# Energy above the bulk and layer spacing across sheets that contain iodine, computed values

This report covers 10 sheets that contain iodine. Their energy above the bulk and layer spacing were obtained from SevenNet-0+D3(BJ) calculations carried out with SevenNet 0.13.0.

| crystal | form | energy above the bulk (J/m²) | layer spacing (Å) |
|---|---|---|---|
| LaYGeI2 | 2 layers | 0.19 | 11.12 |
| LaBiI2O2 | 2 layers | 0.33 | 9.16 |
| SrIF | 2 layers | 0.27 | 8.92 |
| LaYI2O2 | 2 layers | 0.36 | 8.79 |
| Zn2PI | 3 layers | 0.30 | 7.24 |
| SbI3 | 2 layers | 0.21 | 6.95 |
| BiI3 | 2 layers | 0.21 | 6.93 |
| SbAsI6 | 2 layers | 0.21 | 6.91 |
| CdI2 | 2 layers | 0.22 | 6.86 |
| ZnI2 | 3 layers | 0.22 | 6.27 |

Among these crystals, LaYGeI2 has the lowest energy above the bulk, 0.19 J/m², while LaYI2O2 has the highest energy above the bulk, 0.36 J/m². For this set of crystals there is no obvious connection between the layer spacing and the energy above the bulk. If we split the table into the 3 crystals that contain lanthanum and the rest, the mean energy above the bulk comes out at 0.29 J/m² and 0.23 J/m² respectively. The layer spacing of SrIF (8.92 Å) is very close to that of LaYI2O2 (8.79 Å), while the energy above the bulk is clearly different: 0.27 J/m² for SrIF and 0.36 J/m² for LaYI2O2.